Here we turn to 18 crystals of space group Pm, whose shear modulus and minimum optical phonon frequency were calculated with MACE-MPA-0. All calculations were made in MACE, and the table below sets out the results.

\begin{tabular}{lrr}
\hline
crystal & shear modulus (GPa) & min. optical phonon at Γ (cm⁻¹) \\
\hline
Co2NiIrGe4 & 62.91 & 89.1 \\
PtIrSi & 42.89 & 34.4 \\
Mg2Sn2SeS3 & 28.13 & 43.9 \\
HfSi2SnO8 & 122.15 & 109.1 \\
Co3Ni3Pd2 & 79.89 & 78.8 \\
CoPd2PtSi4 & 69.72 & 68.6 \\
Ni4Pd4Si5Ge3 & 57.41 & 80.9 \\
Zr2HfTiSi4 & 101.40 & 111.7 \\
TiInH2O4 & 60.41 & 134.2 \\
TiNiSiGe & 46.91 & 71.7 \\
InCu3Ag2Sn2 & 10.81 & 34.8 \\
Ge6SnPb & 23.30 & 38.8 \\
NiPtRu2Ge4 & 51.52 & 58.2 \\
Rb2Y2S3O & 23.80 & 45.4 \\
Ga4Sb2AsP & 29.63 & 51.6 \\
SiGe2SnO8 & 127.36 & 139.5 \\
Co2Pd2Si3Ge & 63.51 & 106.0 \\
Ni3PdGe4 & 48.27 & 86.6 \\
\hline
\end{tabular}

Of all the crystals in the table, SiGe2SnO8 has the highest minimum optical phonon frequency, 139.5 cm⁻¹, and PtIrSi the lowest, 34.4 cm⁻¹. As a broad tendency, the crystals with the higher minimum optical phonon frequency are also those with the higher shear modulus, but the tendency admits exceptions. Exceptions exist, and TiInH2O4 and Co3Ni3Pd2 provide one. Although TiInH2O4 has the higher minimum optical phonon frequency of the two, 134.2 cm⁻¹ against 78.8 cm⁻¹, its shear modulus of 60.41 GPa is lower than that of Co3Ni3Pd2, 79.89 GPa. Another departure concerns Ni3PdGe4 and CoPd2PtSi4. Although Ni3PdGe4 has the higher minimum optical phonon frequency of the two, 86.6 cm⁻¹ as opposed to 68.6 cm⁻¹, it shows the lower shear modulus: 48.27 GPa against 69.72 GPa for CoPd2PtSi4. Among the 4 crystals that contain oxygen, the mean minimum optical phonon frequency is 107.0 cm⁻¹. The remaining crystals have a mean of 68.2 cm⁻¹.